Calculations with PBEsol, performed in GPAW, provide the maximum atomic spin moment and distance to the site's neighbours of the 7 point defects in crystals that contain sulfur tabulated below.

| crystal | crystal structure | defect | max. spin moment of an atom (μB) | mean distance to neighbours (Å) |
|---|---|---|---|---|
| MoSeS | – | 8.33% Bi, sheet | 0.2 | 2.73 |
| BaS | I4/mmm | 12.5% Sb, +1% biaxial strain in the (001) plane | 0.2 | 3.32 |
| RbLiS | P4/nmm | Sb-doped, cell of 24 atoms | 0.2 | 2.83 |
| FeS2 | Pa-3 | 6.25% P | 0.3 | 2.23 |
| W2MoSe3S3 | – | Cl-doped, sheet, cell of 27 atoms | 0.3 | 2.52 |
| ZnS | zinc blende | 6.25% Co | 2.1 | 2.25 |
| Cu2ZnSnS4 | I-4 | 25% Mn, −0.8% biaxial strain in the (001) plane | 3.7 | 2.32 |

The largest distance to the site's neighbours in the table belongs to BaS with 12.5% Sb (3.32 Å), whereas the smallest distance to the site's neighbours is found for FeS2 with 6.25% P (2.23 Å). Crystals with a larger distance to the site's neighbours tend to have a smaller maximum atomic spin moment, although the relation is not strict. The trend does not hold for all pairs. The distance to the site's neighbours of Cu2ZnSnS4 with 25% Mn is larger than that of FeS2 with 6.25% P (2.32 Å against 2.23 Å), but its maximum atomic spin moment is larger (3.7 μB against 0.3 μB). Although the distance to the site's neighbours of FeS2 with 6.25% P (2.23 Å) is close to that of ZnS with 6.25% Co (2.25 Å), the two differ clearly in maximum atomic spin moment, with 0.3 μB against 2.1 μB.